Computed volume per atom and density for a set of crystals of three elements

For 12 crystals of three elements, the volume per atom and density were calculated with PW91, using GPAW 26.7.0. The results are given in the table below. No calculation was needed for the mean atomic mass, since it follows from the formula.

```json
[
  {"crystal": "NaCrS2", "structure": "R-3m", "volume per atom (Å³)": 18.1, "density (g/cm³)": 3.20, "mean atomic mass (u)": 34.78},
  {"crystal": "Si2SnC5", "structure": "P3m1", "volume per atom (Å³)": 11.1, "density (g/cm³)": 4.40, "mean atomic mass (u)": 29.37},
  {"crystal": "MgSnN2", "structure": "I-42d", "volume per atom (Å³)": 14.2, "density (g/cm³)": 4.99, "mean atomic mass (u)": 42.76},
  {"crystal": "ZnBe4Ag", "structure": "F-43m", "volume per atom (Å³)": 10.5, "density (g/cm³)": 5.52, "mean atomic mass (u)": 34.88},
  {"crystal": "Al3Co2Rh", "structure": "P-3m1", "volume per atom (Å³)": 12.4, "density (g/cm³)": 6.75, "mean atomic mass (u)": 50.29},
  {"crystal": "TiNiSn", "structure": "half-Heusler", "volume per atom (Å³)": 17.5, "density (g/cm³)": 7.14, "mean atomic mass (u)": 75.09},
  {"crystal": "GaInN2", "structure": "P4/mmm", "volume per atom (Å³)": 11.5, "density (g/cm³)": 7.66, "mean atomic mass (u)": 53.14},
  {"crystal": "Pb4TeSe3", "structure": "Pm-3m", "volume per atom (Å³)": 31.3, "density (g/cm³)": 7.92, "mean atomic mass (u)": 149.16},
  {"crystal": "PbTiO3", "structure": "cubic perovskite", "volume per atom (Å³)": 12.5, "density (g/cm³)": 8.08, "mean atomic mass (u)": 60.61},
  {"crystal": "Cu2AgSn", "structure": "F-43m", "volume per atom (Å³)": 16.5, "density (g/cm³)": 8.90, "mean atomic mass (u)": 88.42},
  {"crystal": "TaPbSe2", "structure": "P-6m2", "volume per atom (Å³)": 24.9, "density (g/cm³)": 9.12, "mean atomic mass (u)": 136.52},
  {"crystal": "ZrHfN2", "structure": "P-6m2", "volume per atom (Å³)": 11.9, "density (g/cm³)": 10.38, "mean atomic mass (u)": 74.43}
]
```

Of the crystals in the table, ZrHfN2 has the highest density, at 10.38 g/cm³, and NaCrS2 has the lowest, at 3.20 g/cm³. In most cases, a higher mean atomic mass goes together with a higher density. Comparing Pb4TeSe3 with ZrHfN2 shows an exception. The mean atomic mass of Pb4TeSe3 is higher (149.16 u against 74.43 u), while its density is lower (7.92 g/cm³ against 10.38 g/cm³). The lower density of Pb4TeSe3 comes from the space its atoms occupy. Its volume per atom is 31.3 Å³, compared with 11.9 Å³ for ZrHfN2, and this outweighs the heavier atoms of Pb4TeSe3, because density is mean atomic mass divided by volume per atom.